# Point defects in crystals that contain aluminium: calculated density of states near the Fermi level and substitution energy

The density of states near the Fermi level and substitution energy shown in the table for 13 point defects in crystals that contain aluminium are not measured but computed, using r2SCAN as implemented in VASP 6.6.1.

```
crystal    crystal structure                      defect  DOS within 0.4 eV of the Fermi level (states/eV per atom)  substitution energy (eV)
AlBSb2                   R3m  Zn-doped, cell of 28 atoms                                                      0.144                     −1.79
TaAl3                 I4/mmm  Zr-doped, cell of 36 atoms                                                      0.185                     −0.43
ZrAlNi                 P-62m  Hf-doped, cell of 27 atoms                                                      0.493                      0.01
TiNbAl6                 C2/m  Ga-doped, cell of 24 atoms                                                      0.300                      0.08
Ti3Mn8Al                P3m1  Hf-doped, cell of 36 atoms                                                      1.062                      0.15
TiAl4Mo                 Amm2  Si-doped, cell of 36 atoms                                                      0.551                      0.17
Sc9Al3O2               P-3m1  Zn-doped, cell of 28 atoms                                                      0.827                      0.35
SrAl2GaSi              P-3m1  In-doped, cell of 40 atoms                                                      0.288                      0.37
Al2Pt           antifluorite  Ir-doped, cell of 24 atoms                                                      0.386                      0.55
AlRu               CsCl type  Re-doped, cell of 32 atoms                                                      0.647                      0.93
Al3Cu2                 P-3m1  Ge-doped, cell of 30 atoms                                                      0.246                      1.17
Al4PN3                  P3m1  Ge-doped, cell of 32 atoms                                                      0.131                      1.81
Al2GaCo3              P4/mmm  Pb-doped, cell of 24 atoms                                                      0.427                      2.94
```

Pb-doped Al2GaCo3 stands out with a substitution energy of 2.94 eV, the highest in the table, while the substitution energy of Zn-doped AlBSb2, at −1.79 eV, is the lowest. Knowing the substitution energy of a crystal in this table tells us little about its density of states near the Fermi level, since the two are not related in any evident way.